### Calculated change in volume per atom, distance to the site's neighbours and substitution energy of zinc-doped crystals

Listed below are the change in volume per atom, distance to the site's neighbours and substitution energy of 7 zinc-doped crystals. All values were obtained from SevenNet-l3i5+D3(BJ) calculations in SevenNet.

| crystal | crystal structure | defect | change in volume (%) | mean distance to neighbours (Å) | substitution energy (eV) |
|---|---|---|---|---|---|
| Cu2O | Pn-3m | Zn-doped, cell of 24 atoms | -3.21 | 1.8995 | -1.1 |
| Al2B3N5 | Cm | Zn-doped, cell of 30 atoms | 0.24 | 1.9430 | 3.0 |
| AlInO3 | R32 | Zn-doped, cell of 40 atoms | 1.65 | 2.1327 | 4.8 |
| ScAlO3 | R32 | Zn-doped, cell of 40 atoms | 1.46 | 2.1364 | 4.6 |
| Al3Ga2InP6 | Cm | Zn-doped, cell of 36 atoms | -0.12 | 2.3657 | 0.6 |
| GaInAs2 | P-4m2 | Zn-doped, cell of 32 atoms | -0.34 | 2.4693 | 0.2 |
| LiInI2Br2 | P2/m | Zn-doped, cell of 24 atoms | -1.55 | 2.7930 | 0.7 |

The substitution energy ranges from -1.1 eV for Zn-doped Cu2O to 4.8 eV for Zn-doped AlInO3. The change in volume per atom tends to increase with the substitution energy: crystals whose substitution energy is higher mostly have a larger change in volume per atom. An exception is Zn-doped LiInI2Br2: its substitution energy is higher than that of Zn-doped Al3Ga2InP6 (0.7 eV against 0.6 eV), yet its change in volume per atom is smaller (-1.55 % against -0.12 %). Averaged over the 4 crystals that contain aluminium, the substitution energy is 3.2 eV, while the other crystals give a mean of -0.1 eV.

All defects are neutral, and their energies refer to atoms exchanged with the pure elements.